This table covers 6 crystals of space group Cmmm. For each crystal it gives the mean nearest-neighbour distance, effective electron mass and minimum optical phonon frequency. The values come from calculations with rev-vdW-DF2, run in CP2K.

\begin{tabular}{lrrr}
\hline
crystal & mean nearest-neighbour distance (Å) & electron mass (mₑ) & min. optical phonon at Γ (cm⁻¹) \\
\hline
SnSiO4 & 1.848 & 0.24 & 146 \\
Cs2Ca2BrCl5 & 2.935 & 0.37 & 14 \\
SrBrCl & 2.940 & 0.39 & -26 \\
SnBrCl & 2.907 & 0.30 & -26 \\
Rb2Ca2BrCl5 & 2.894 & 0.40 & -48 \\
K2Ca2BrCl5 & 2.837 & 0.44 & -58 \\
\hline
\end{tabular}

No crystal in the table has a minimum optical phonon frequency above that of SnSiO4, which is 146 cm⁻¹. None has a minimum optical phonon frequency below that of K2Ca2BrCl5, which is -58 cm⁻¹. Where the effective electron mass is larger, the minimum optical phonon frequency is usually lower. Cs2Ca2BrCl5 and SnBrCl form an exception. Cs2Ca2BrCl5 has the larger effective electron mass of the two, with 0.37 mₑ against 0.30 mₑ. Its minimum optical phonon frequency, however, is higher, with 14 cm⁻¹ against -26 cm⁻¹. Going down the group in K2Ca2BrCl5 -58 cm⁻¹, Rb2Ca2BrCl5 -48 cm⁻¹, Cs2Ca2BrCl5 14 cm⁻¹, the minimum optical phonon frequency increases step by step.

In the table, a negative phonon frequency stands for an imaginary frequency. An imaginary frequency means that the structure is not stable in this form.